## Table of density of states near the Fermi level, work function and surface energy for films that contain platinum

We consider 8 films that contain platinum. For each of them, density of states near the Fermi level, work function and surface energy were calculated with PBEsol, using VASP.

```
crystal        crystal structure    film  DOS within 0.2 eV of the Fermi level (states/eV per atom)  work function (eV)  surface energy (J/m²)
PtRu3(100)                  Imm2   5.4 Å                                                       1.53               4.843                   3.27
PtRh(11-20)                 R-3m   6.8 Å                                                       1.88               5.001                   2.50
PdPtSi2(010)              Pmn2_1  16.7 Å                                                       0.36               4.939                   1.81
AgAu2Pt3(010)               Amm2   6.9 Å                                                       0.71               5.006                   1.72
PdPtGe2(010)              Pmn2_1   5.7 Å                                                       0.52               4.828                   1.50
Al4Pt(110)                  I4/m   4.4 Å                                                       0.57               4.508                   1.33
Ga3Pt2(0001)               P-3m1  21.0 Å                                                       0.22               4.490                   1.23
Ga2Pt(110)          antifluorite   6.3 Å                                                       0.64               4.668                   1.19
```

For PtRu3(100) the surface energy is 3.27 J/m², the highest value in the table. For Ga2Pt(110) it is 1.19 J/m², the lowest value. The surface energy and the work function go roughly hand in hand here. A higher surface energy generally comes with a larger work function. PtRu3(100) and AgAu2Pt3(010) run against this tendency. Although PtRu3(100) has the higher surface energy (3.27 J/m², compared with 1.72 J/m² for AgAu2Pt3(010)), its work function of 4.843 eV is smaller than the 5.006 eV of AgAu2Pt3(010).